# Computed surface energy and mean nearest-neighbour distance of films with (001) faces that contain antimony

The following table collects the calculated surface energy and mean nearest-neighbour distance of 10 films with (001) faces that contain antimony. The calculations were carried out in UPET at the PET-OMat-S level.

\begin{tabular}{lrrrr}
\hline
crystal & crystal structure & film & surface energy (J/m²) & mean nearest-neighbour distance (Å) \\
\hline
PdSb2(001) & Pa-3 & 12.9 Å & 0.482 & 2.66 \\
SbO2(001) & C2/c & 9.1 Å & 1.035 & 1.99 \\
Ni3Sb4(001) & C2/m & 10.4 Å & 0.290 & 2.58 \\
CoSbS(001) & P2\_13 & 8.6 Å & 0.768 & 2.30 \\
Co2SbAsS2(001) & P2\_1 & 17.2 Å & 0.769 & 2.30 \\
ErSb(001) & rock salt & 6.2 Å & 0.525 & 3.06 \\
CdNiSb4(001) & P2\_1/c & 13.3 Å & 0.290 & 2.67 \\
AuSb2(001) & Pa-3 & 10.0 Å & 0.279 & 2.73 \\
Cu2Sb(001) & P4/nmm & 18.5 Å & 0.561 & 2.61 \\
Co2SbAsSe2(001) & P2\_1 & 17.4 Å & 0.775 & 2.39 \\
\hline
\end{tabular}

Of all crystals listed, ErSb(001) has the largest mean nearest-neighbour distance (3.06 Å) and SbO2(001) the smallest (1.99 Å). Crystals with a higher surface energy tend to have a smaller mean nearest-neighbour distance. The tendency does not hold for ErSb(001) and Ni3Sb4(001). With a surface energy of 0.525 J/m², ErSb(001) exceeds Ni3Sb4(001) (0.290 J/m²), but the mean nearest-neighbour distance of ErSb(001), 3.06 Å, is larger than that of Ni3Sb4(001), 2.58 Å.